# Table of distance to the site's neighbours and change in volume per atom for point defects in crystals that contain nitrogen

The table lists the distance to the site's neighbours and change in volume per atom of 11 point defects in crystals that contain nitrogen, as calculated with r2SCAN in the unnamed plane-wave code.

| crystal | crystal structure | defect | mean distance to neighbours (Å) | change in volume (%) |
|---|---|---|---|---|
| ZrHfN2 | C2/m | 25% C | 2.28 | 2.072 |
| Ta3CN2 | R32 | Bi-doped, cell of 24 atoms | 2.48 | 3.645 |
| Ge3N4 | P6_3/m | C-doped, cell of 42 atoms | 1.90 | 0.822 |
| InN | wurtzite | 4.17% S | 2.51 | 2.446 |
| Sc5InN6 | P2/m | C-doped, cell of 24 atoms | 2.28 | 1.028 |
| AlGa3In2N6 | P3m1 | O-doped, cell of 36 atoms | 2.06 | 0.707 |
| TaNbN2 | Cmc2_1 | Hf-doped, cell of 32 atoms | 2.26 | 0.595 |
| Zr3Hf3N4O6 | Cm | 11.1% V | 2.06 | -1.138 |
| ZrTi4N5 | R-3m | B-doped, cell of 40 atoms | 2.15 | 0.847 |
| Zn3N2 | Ia-3 | Cd-doped, cell of 40 atoms | 2.28 | 1.673 |
| YSc2InN4 | I4/mmm | Pb-doped, cell of 32 atoms | 2.48 | 2.243 |

Among the crystals listed, InN with 4.17% S has the largest distance to the site's neighbours, at 2.51 Å, and C-doped Ge3N4 the smallest, at 1.90 Å. As a rule, crystals whose distance to the site's neighbours is larger also have a larger change in volume per atom. An exception is formed by Hf-doped TaNbN2 and C-doped Ge3N4: Hf-doped TaNbN2 has the larger distance to the site's neighbours (2.26 Å against 1.90 Å), yet its change in volume per atom is smaller (0.595 % against 0.822 %).